### Crystals that contain gold: calculated degree of spin polarisation near the Fermi level and density of states near the Fermi level

Calculations with SIESTA at the PBEsol level supply the degree of spin polarisation near the Fermi level and density of states near the Fermi level of the 16 crystals that contain gold assembled in the table. Structural relaxation preceded the calculations and was performed with PBE.

| crystal | structure | degree of spin polarisation (%) | DOS within 0.2 eV of the Fermi level (states/eV per atom) |
|---|---|---|---|
| MnCuAuPt | Pmm2 | 3.13 | 0.266 |
| TiAu3 | I4/mmm | 7.40 | 0.771 |
| CuAuPtRu | Pmm2 | 9.79 | 1.109 |
| Mn4Zn3Au | P4/mmm | 33.62 | 0.607 |
| Cd3CoAgAu3 | P4mm | 48.86 | 0.561 |
| Fe2CuAuBi2 | P-4m2 | 56.45 | 0.955 |
| Cs2MnAuCl6 | P-3m1 | 58.20 | 0.605 |
| NiCuAuPt | Pmm2 | 60.43 | 1.091 |
| CoCuAu2Pd2 | Pm | 64.27 | 0.988 |
| FeCuAuPt | Pmm2 | 64.81 | 0.709 |
| VAu4 | I4/m | 68.02 | 0.991 |
| NiAu | R-3m | 68.85 | 1.299 |
| CoCuAuPt | Pmm2 | 70.59 | 0.922 |
| Co2Au3 | R-3m | 75.53 | 1.157 |
| Fe2Ni3Au3 | P-4m2 | 76.79 | 1.119 |
| Ni5Au2 | C2/m | 78.47 | 1.773 |

Taken together, the entries show the density of states near the Fermi level growing with the degree of spin polarisation near the Fermi level in most cases, so that a higher degree of spin polarisation near the Fermi level mostly goes with a higher density of states near the Fermi level. One departure from the trend concerns FeCuAuPt and CuAuPtRu. Although the degree of spin polarisation near the Fermi level of FeCuAuPt is higher, at 64.81 % compared with 9.79 %, its density of states near the Fermi level is lower, 0.709 states/eV per atom against 1.109 states/eV per atom. Averaged over the 3 crystals that contain manganese, the degree of spin polarisation near the Fermi level is 31.65 %, while the other crystals average 57.71 %.